# Results for crystals of space group Pbcn: lattice parameter b, lattice parameter c, volume per atom and minimum direct gap

This memo covers 8 crystals of space group Pbcn. For each, lattice parameter b, lattice parameter c, volume per atom and minimum direct gap were calculated with LDA, using CP2K 2026.2.

| crystal | b (Å) | c (Å) | volume per atom (Å³) | minimum direct gap (eV) |
|---|---|---|---|---|
| Al2O3 | 4.77 | 4.90 | 8.126 | 5.8 |
| Y2O3 | 5.68 | 5.77 | 13.418 | 4.2 |
| SnO2 | 5.69 | 5.19 | 11.488 | 1.4 |
| Sc2O3 | 5.26 | 5.40 | 10.832 | 3.6 |
| TiO2 | 5.44 | 4.84 | 9.877 | 2.7 |
| Ga2O3 | 4.99 | 5.10 | 9.309 | 2.6 |
| La2O3 | 6.13 | 6.16 | 16.635 | 3.8 |
| In2O3 | 5.50 | 5.58 | 12.173 | 0.9 |

The trend is positive. Crystals whose lattice parameter c is larger usually show a larger volume per atom. Al2O3 and TiO2 go against this. Al2O3 has the larger lattice parameter c (4.90 Å against 4.84 Å), yet its volume per atom is smaller: 8.126 Å³ against 9.877 Å³. LDA usually gives volumes slightly smaller than measured. Densities are therefore slightly too high.